**Results for crystals with the cubic perovskite structure: minimum direct gaps**

Below are 15 crystals with the cubic perovskite structure with their minimum direct gaps, as calculated in FLEUR MaX-R8.1 with PBE. The structures used here come from an earlier relaxation with LDA. Keep in mind that the mean atomic mass is worked out from the formula alone.

| crystal | minimum direct gap (eV) | mean atomic mass (u) |
|---|---|---|
| HfGeO3 | 1.87 | 59.82 |
| BaTiO3 | 1.95 | 46.64 |
| SrTiO3 | 2.27 | 36.70 |
| CsPbF3 | 2.44 | 79.42 |
| HfPbO3 | 2.48 | 86.74 |
| SrSnO3 | 2.68 | 50.87 |
| SnPbO3 | 2.98 | 74.78 |
| NaTaO3 | 3.13 | 50.39 |
| CaSnO3 | 3.21 | 41.36 |
| LaAlO3 | 3.66 | 42.78 |
| SrZrO3 | 3.67 | 45.37 |
| CaHfO3 | 3.92 | 53.31 |
| SrHfO3 | 4.00 | 62.82 |
| CsCdF3 | 4.96 | 60.46 |
| CsSrF3 | 6.66 | 55.50 |

In terms of minimum direct gap, HfGeO3 sits at the low end with 1.87 eV and CsSrF3 at the high end with 6.66 eV. The mean atomic mass and the minimum direct gap show no obvious trend against each other in this set. Compare HfGeO3 and CsCdF3. Their mean atomic masses are close, 59.82 u and 60.46 u, while their minimum direct gaps are clearly apart, 1.87 eV and 4.96 eV. Down the group, the minimum direct gap climbs step by step: SrTiO3 2.27 eV, SrZrO3 3.67 eV, SrHfO3 4.00 eV. Crystals that contain oxygen (12 of them) have a mean minimum direct gap of 2.98 eV, compared with 4.69 eV for the others.